### Mean nearest-neighbour distance, band gap and net spin moment per atom of films with (11-20) faces

We calculated the mean nearest-neighbour distance, band gap and net spin moment per atom of 6 films with (11-20) faces with PBEsol in VASP 6.6.1. The results are collected in the table below.

```
crystal	crystal structure	film	mean nearest-neighbour distance (Å)	band gap (eV)	net moment per atom (μB)
CrB2(11-20)	P6/mmm	7.4 Å	1.865	0.0	0.12
AlCo(11-20)	WC type	5.4 Å	2.356	0.0	0.33
NiPt(11-20)	WC type	8.0 Å	2.477	0.0	0.59
EuGeN2(11-20)	P3m1	3.5 Å	1.911	0.0	1.70
CoNiPt(11-20)	P3m1	6.6 Å	2.397	0.0	1.01
RbGdSe2(11-20)	R-3m	6.3 Å	2.928	0.9	1.75
```

The mean nearest-neighbour distance is largest for RbGdSe2(11-20), at 2.928 Å, and smallest for CrB2(11-20), at 1.865 Å. The table shows a tendency for the mean nearest-neighbour distance to increase with the band gap. Some crystals do not fit this tendency.